The table below lists the lattice parameter a, maximum zone-centre phonon frequency without LO shift and density of states near the Fermi level of 6 crystals of space group Pm-3m that contain oxygen. All values were calculated with PBEsol using SIESTA.

| crystal | a (Å) | max. phonon at Γ, no LO shift (cm⁻¹) | DOS within 0.2 eV of the Fermi level (states/eV per atom) |
|---|---|---|---|
| Cu3IO | 4.18 | 325.4 | 0.3 |
| Sc3GaO | 4.31 | 529.5 | 0.6 |
| Sc3AlO | 4.35 | 503.8 | 0.6 |
| Sc3InO | 4.41 | 464.6 | 0.6 |
| La3SnO | 5.02 | 374.5 | 0.9 |
| La3ZrO | 5.02 | 346.0 | 1.0 |

If we compare the lattice parameter a with the density of states near the Fermi level, we see a general tendency for a larger lattice parameter a to come with a higher density of states near the Fermi level. If we take the 3 crystals that contain scandium, their mean lattice parameter a is 4.36 Å. For the remaining crystals it is 4.74 Å.